# Computed distance to the site's neighbours, maximum gap near the Fermi level and maximum atomic spin moment for a set of nitrogen-doped crystals

The 9 nitrogen-doped crystals considered here were each calculated with r2SCAN, using the unnamed code, and their distance to the site's neighbours, maximum gap near the Fermi level and maximum atomic spin moment are collected in the table.

```
crystal    crystal structure                            defect  mean distance to neighbours (Å)  max. gap near the Fermi level (eV)  max. spin moment of an atom (μB)
MgZnO2                P4/mmm         N-doped, cell of 32 atoms                             2.11                               1.463                             0.403
TiO2                P4_2/mnm         N-doped, cell of 24 atoms                             2.01                               1.251                             0.622
ZrO2                  rutile         N-doped, cell of 24 atoms                             2.17                               2.220                             0.657
NiMoO4                  P2/c         N-doped, cell of 24 atoms                             1.89                               0.728                             1.602
Tl2O                       –  N-doped, sheet, cell of 36 atoms                             2.55                               0.714                             0.639
Ba2ZrTiO6              Fm-3m         N-doped, cell of 40 atoms                             2.08                               1.783                             0.582
CsIO3                    R3m         N-doped, cell of 45 atoms                             1.91                               1.788                             0.631
Ni2SiO4               spinel         N-doped, cell of 28 atoms                             1.76                               1.099                             1.680
WMoO6                   P4cc         N-doped, cell of 32 atoms                             1.80                               0.615                             0.538
```

No clear relation between maximum atomic spin moment and distance to the site's neighbours is apparent in this table. For N-doped Tl2O the maximum atomic spin moment is 0.639 μB, for N-doped CsIO3 it is 0.631 μB, practically the same. Their distance to the site's neighbours, however, is 2.55 Å and 1.91 Å respectively. N-doped Ni2SiO4 shows the largest maximum atomic spin moment in the set, 1.680 μB, while the smallest maximum atomic spin moment, 0.403 μB, is found for N-doped MgZnO2.